Exercise: lattice parameter c and volume per atom across crystals of the WC type

The table below lists the calculated lattice parameter c and volume per atom of 9 crystals of the WC type, obtained with MACE-MPA-0 in MACE. The mean atomic mass is not a calculated result: it follows directly from the formula.

<table>
<tr><th>crystal</th><th>c (Å)</th><th>mean atomic mass (u)</th><th>volume per atom (Å³)</th></tr>
<tr><td>BN</td><td>2.19</td><td>12</td><td>5.758</td></tr>
<tr><td>AlN</td><td>2.60</td><td>20</td><td>9.080</td></tr>
<tr><td>GaN</td><td>2.69</td><td>42</td><td>10.149</td></tr>
<tr><td>InN</td><td>2.96</td><td>64</td><td>13.215</td></tr>
<tr><td>NbAs</td><td>3.41</td><td>84</td><td>17.557</td></tr>
<tr><td>TiTe</td><td>3.70</td><td>88</td><td>21.050</td></tr>
<tr><td>LiPt</td><td>4.36</td><td>101</td><td>14.355</td></tr>
<tr><td>CuAu</td><td>4.37</td><td>130</td><td>15.415</td></tr>
<tr><td>HfTe</td><td>3.84</td><td>153</td><td>23.058</td></tr>
</table>

As a rule, though not without exceptions, a higher mean atomic mass goes together with a larger lattice parameter c in this table. HfTe runs against this trend. Its mean atomic mass is higher than that of LiPt (153 u against 101 u), yet its lattice parameter c is smaller (3.84 Å against 4.36 Å). Reading down the column, CuAu has the largest lattice parameter c, 4.37 Å, and BN the smallest, 2.19 Å. Going down a group for a single element gives the series BN 2.19 Å, AlN 2.60 Å, GaN 2.69 Å, InN 2.96 Å, along which the lattice parameter c increases at every step.